Calculated values of density of states near the Fermi level and defect formation energy across point defects in crystals that contain tantalum

We report the density of states near the Fermi level and defect formation energy of 17 point defects in crystals that contain tantalum. Every value results from a calculation with PBE in GPAW 26.7.0.

```
crystal      crystal structure                                                                   defect  DOS within 0.4 eV of the Fermi level (states/eV per atom)  defect formation energy (eV)
Ta2Nb2C3                   R3m                                C vacancy (site 3 of 3), cell of 27 atoms                                                       0.38                         0.746
TaNbVN3                   P3m1                                       Ta-on-V antisite, cell of 24 atoms                                                       0.13                        -0.285
TaNb2C3                  P-3m1                                      Ta-on-Nb antisite, cell of 24 atoms                                                       0.34                        -0.054
HfTi2TaSi8                  Pm                               Si vacancy (site 3 of 8), cell of 23 atoms                                                       0.31                         0.913
TaSiC2                    P3m1                                         C interstitial, cell of 37 atoms                                                       0.31                         2.079
ScTaMo4                  F-43m                                      Mo-on-Sc antisite, cell of 24 atoms                                                       0.72                         1.486
TaNb3C4                  P-6m2                                        Nb interstitial, cell of 33 atoms                                                       0.40                         4.213
TaNbN2                    Pmm2                                             Ta vacancy, cell of 31 atoms                                                       0.24                         3.457
TaAl6Cu2Mo2                 Cm  Cu-on-Al antisite (next to 5 Al, 3 Cu, 2 Mo and 2 Ta), cell of 33 atoms                                                       0.51                         0.977
Ta6GaPb                   Pm-3                                             Ga vacancy, cell of 31 atoms                                                       1.02                         4.040
Ti2TaNbSi4                Pmmm                                      Si-on-Nb antisite, cell of 32 atoms                                                       0.60                         1.326
ZrTaB2                    R-3m                                        Ta interstitial, cell of 29 atoms                                                       0.31                         4.190
TaW                  CsCl type                                       Ta-on-W antisite, cell of 32 atoms                                                       0.76                         0.365
ZrTaC2                  P4/mmm                                             Ta vacancy, cell of 31 atoms                                                       0.24                         5.716
TaAl                    P4/mmm                                             Ta vacancy, cell of 31 atoms                                                       0.49                         1.652
TaN                    WC type                                             Ta vacancy, cell of 35 atoms                                                       0.20                         1.136
Ta3Al5                  P4/mmm                               Ta vacancy (site 1 of 3), cell of 31 atoms                                                       0.53                         1.375
```

The Ga vacancy in Ta6GaPb has the highest density of states near the Fermi level in the table (1.02 states/eV per atom), and the Ta-on-V antisite in TaNbVN3 has the lowest density of states near the Fermi level (0.13 states/eV per atom). The entries do not reveal a consistent dependence of the defect formation energy on the density of states near the Fermi level.

Defect energies refer to neutral defects, with atoms exchanged with the pure elements.